# The density, volume per atom and estimated Vickers hardness of crystals that contain gallium, calculated

This table holds density, volume per atom and estimated Vickers hardness of 14 crystals that contain gallium, all worked out by calculation in UPET with PET-MAD-S 1.6+D3(BJ).

| crystal | structure | density (g/cm³) | volume per atom (Å³) | estimated Vickers hardness (GPa) |
|---|---|---|---|---|
| Ga2InSb3 | Imm2 | 5.657 | 30.3 | 3.89 |
| Ga6In6Sb9As2P | P1 | 5.599 | 29.5 | 4.04 |
| GaInAs2 | Amm2 | 5.524 | 25.1 | 4.92 |
| AlGa3In4Sb8 | I-4m2 | 5.513 | 31.4 | 3.54 |
| Ga4SbAs3 | Amm2 | 5.428 | 23.9 | 5.72 |
| AlGaIn6Sb6P2 | Imm2 | 5.364 | 30.5 | 3.47 |
| AlGaIn2As4 | Pmm2 | 5.169 | 25.1 | 4.80 |
| GaIn2SbP2 | P3m1 | 5.093 | 26.2 | 4.38 |
| AlGa3In2As5P | P1 | 5.076 | 23.8 | 5.49 |
| Ga5Sb2P3 | R3m | 4.918 | 23.1 | 6.01 |
| AlGa2As3 | Cmc2_1 | 4.808 | 22.5 | 6.08 |
| Al4GaInN6 | P1 | 4.640 | 11.2 | 16.92 |
| Al4GaSb5 | R3m | 4.510 | 29.0 | 4.03 |
| Ga3In2P5 | C2 | 4.492 | 21.9 | 6.37 |

The estimated Vickers hardness ranges from 3.47 GPa for AlGaIn6Sb6P2 to 16.92 GPa for Al4GaInN6. Broadly, as the estimated Vickers hardness rises here, the volume per atom falls. Ga6In6Sb9As2P goes against this. Its estimated Vickers hardness is higher than that of Al4GaSb5 (4.04 GPa against 4.03 GPa), yet its volume per atom is larger (29.5 Å³ against 29.0 Å³). Taking the 8 crystals that contain antimony, the estimated Vickers hardness averages 4.38 GPa, against 7.43 GPa for the remainder.